**Calculated lattice parameter c and formation energy for crystals of space group P321 that contain fluorine**

This table collects 10 crystals of space group P321 that contain fluorine. Their lattice parameter c and formation energy were calculated with VASP 6.6.1 at the PBE+U level.

| crystal | c (Å) | formation energy (eV/atom) |
|---|---|---|
| NaTiFeF6 | 4.754 | -3.137 |
| K6TiCr2F18 | 5.845 | -3.177 |
| AlNiCuF6 | 4.708 | -2.691 |
| MnInAgF6 | 5.119 | -2.514 |
| CdFeAgF6 | 5.182 | -2.282 |
| Na2LiFe6F18 | 4.640 | -2.734 |
| NaMnInF6 | 4.984 | -2.942 |
| AlNiAgF6 | 4.813 | -2.695 |
| NaMnPbF6 | 4.950 | -2.787 |
| InFeAgF6 | 5.033 | -2.374 |

We see no clear connection between lattice parameter c and formation energy across these crystals. Of all entries, Na2LiFe6F18 has the smallest lattice parameter c and K6TiCr2F18 the largest, at 4.640 Å and 5.845 Å respectively.